### Crystals of space group Pmm2 compared by effective electron mass, effective hole mass and minimum direct gap

For 6 crystals of space group Pmm2, effective electron mass, effective hole mass and minimum direct gap were calculated with r2SCAN, using VASP. The results are collected below. The calculations start from structures that had already been relaxed with PBE. The mean atomic mass is not a calculated result. It follows from the chemical formula.

```json
[
  {"crystal": "AlGaSbP", "electron mass (mₑ)": 0.160, "hole mass (mₑ)": 0.2, "minimum direct gap (eV)": 0.655, "mean atomic mass (u)": 62.36},
  {"crystal": "Al3In3AsP5", "electron mass (mₑ)": 0.327, "hole mass (mₑ)": 0.3, "minimum direct gap (eV)": 1.713, "mean atomic mass (u)": 54.60},
  {"crystal": "B4P3N", "electron mass (mₑ)": 0.378, "hole mass (mₑ)": 0.3, "minimum direct gap (eV)": 0.906, "mean atomic mass (u)": 18.77},
  {"crystal": "Sc5In3N8", "electron mass (mₑ)": 0.380, "hole mass (mₑ)": 0.7, "minimum direct gap (eV)": 1.385, "mean atomic mass (u)": 42.58},
  {"crystal": "Al3Ga3AsP5", "electron mass (mₑ)": 0.487, "hole mass (mₑ)": 0.3, "minimum direct gap (eV)": 1.851, "mean atomic mass (u)": 43.33},
  {"crystal": "KScHf2O6", "electron mass (mₑ)": 2.496, "hole mass (mₑ)": 1.8, "minimum direct gap (eV)": 3.769, "mean atomic mass (u)": 53.70}
]
```

Minimum direct gap and effective electron mass mostly change together, with larger minimum direct gaps going along with larger effective electron masses. The trend does not always hold. Al3In3AsP5 has a larger minimum direct gap than B4P3N (1.713 eV against 0.906 eV), yet its effective electron mass is smaller: 0.327 mₑ compared with 0.378 mₑ.